The table below gives calculated formation energy, density and volume per atom for 8 crystals that contain aluminium, obtained with SevenNet-l3i5 as implemented in SevenNet. Mean atomic mass depends only on the formula, so it is listed as given rather than computed.

| crystal | mean atomic mass (u) | formation energy (eV/atom) | density (g/cm³) | volume per atom (Å³) |
|---|---|---|---|---|
| MgAl4SnO8 (F-43m) | 27 | −2.56 | 4.13 | 10.9 |
| Al5Cu2 (P6_3/mmc) | 37 | −0.11 | 4.15 | 15.0 |
| AlGa2N3 (Cc) | 35 | −0.82 | 5.08 | 11.4 |
| AlGaInN3 (P3m1) | 42 | −0.54 | 5.50 | 12.8 |
| TiAlCu2 (Heusler) | 50 | −0.32 | 6.14 | 13.7 |
| HfAl2Cu2SnO8 (Imm2) | 43 | −1.99 | 6.32 | 11.4 |
| Al3NiRhRu (P4mm) | 57 | −0.85 | 7.20 | 13.2 |
| LaAl2BiO6 (P4_2/mcm) | 50 | −2.68 | 7.47 | 11.1 |

In most cases, the entries with a higher formation energy are also those with a larger volume per atom. The trend does not hold for MgAl4SnO8 and LaAl2BiO6. Although MgAl4SnO8 has the higher formation energy of the two (−2.56 eV/atom versus −2.68 eV/atom), its volume per atom of 10.9 Å³ is smaller than that of LaAl2BiO6 (11.1 Å³).